Here we compare minimum direct gaps for 8 crystals that contain hafnium. The values come from calculations with PBEsol, run in ABINIT. The structures were relaxed beforehand with PBE, a different method. One column is different. The mean atomic mass comes from the formula, not from the calculations.

```
crystal              minimum direct gap (eV)  mean atomic mass (u)
ZrHfPb2O6 (R3m)                        2.967                  78.0
Ba2HfO4 (I4/mmm)                       3.558                  73.9
HfO2 (P4_2/nmc)                        4.685                  70.2
ZrHfO4 (Pmmn)                          4.147                  55.6
Sr3HfSn2O9 (P4/mmm)                    1.931                  54.9
Zr3HfO8 (P1)                           3.674                  48.3
ZrHfTiGeO8 (I-4)                       3.416                  43.2
Li2HfO3 (C2/c)                         4.406                  40.1
```

- HfO2 has the largest minimum direct gap in the table, at 4.685 eV. Sr3HfSn2O9 has the smallest minimum direct gap, at 1.931 eV.
- Compare mean atomic mass with minimum direct gap. No clear pattern emerges in this table.
- By mean atomic mass, ZrHfO4 and Sr3HfSn2O9 are almost equal (55.6 u and 54.9 u). By minimum direct gap, they are not: 4.147 eV against 1.931 eV.